Table of formation energies for crystals of four elements

This table gives formation energies for 9 crystals of four elements. Calculations done in GPAW at the PBE+D3(BJ) level. Mean atomic mass was taken from the chemical formula. No calculation involved.

```
crystal      structure  mean atomic mass (u)  formation energy (eV/atom)
Bi2Sb2Te5Se         Pm                   138                       -0.19
Pt2TeSe2S           Pm                   118                       -0.38
Pt2TeSeS2           Cm                   110                       -0.39
MgCuPI             R3m                    61                       -0.43
TaW2MoSe8         P3m1                   106                       -0.65
NbW3Se4S4           Cm                    91                       -0.82
NbReW2S8          P3m1                    75                       -0.88
Ti4Te2Se3S3         Pm                    65                       -1.01
ScCuCl2F2         P4mm                    36                       -2.20
```

Formation energy and mean atomic mass tend to rise together here. There are exceptions. One case that does not fit: MgCuPI against NbW3Se4S4. The formation energy of MgCuPI is higher (-0.43 eV/atom against -0.82 eV/atom). Its mean atomic mass is lower (61 u against 91 u).